Each of the 11 crystals that contain selenium in this table has its transverse speed of sound and mean nearest-neighbour distance from a SevenNet-l3i5 calculation run in SevenNet 0.13.0.

| crystal | structure | transverse speed of sound (km/s) | mean nearest-neighbour distance (Å) |
|---|---|---|---|
| LiGaSe2 | Ima2 | 1.81 | 2.419 |
| Ti5Se4 | I4/m | 2.48 | 2.583 |
| Na6Se2ClO8F | Fm-3m | 2.71 | 1.990 |
| Cd6Te3Se2S | Cm | 1.53 | 2.703 |
| Cd6TeSe2S3 | Cm | 1.66 | 2.628 |
| NaAgSe | P4/nmm | 1.46 | 2.855 |
| InCdSbSe | R3m | 1.56 | 2.747 |
| TiPbSeO2 | P4/mmm | 2.64 | 2.288 |
| Cd4SeS3 | P3m1 | 1.78 | 2.588 |
| MnSe | zinc blende | 1.13 | 2.573 |
| Cd4TeSeS2 | Cm | 1.64 | 2.628 |

At the top stands NaAgSe, whose mean nearest-neighbour distance of 2.855 Å is the largest in the table. At the other end lies Na6Se2ClO8F, at 1.990 Å. In most rows, mean nearest-neighbour distance and transverse speed of sound pull in opposite directions: a larger mean nearest-neighbour distance usually comes with a lower transverse speed of sound. Cd6TeSe2S3 and MnSe do not fit the pattern. The mean nearest-neighbour distance of Cd6TeSe2S3, 2.628 Å, is larger than that of MnSe, 2.573 Å, but its transverse speed of sound is higher: 1.66 km/s versus 1.13 km/s. Compare Ti5Se4 and Cd4SeS3: nearly equal in mean nearest-neighbour distance (2.583 Å and 2.588 Å), they differ clearly in transverse speed of sound (2.48 km/s and 1.78 km/s). Not all of these crystals are known to be makeable. Calculations like these cannot settle that, and some of the crystals exist only on paper.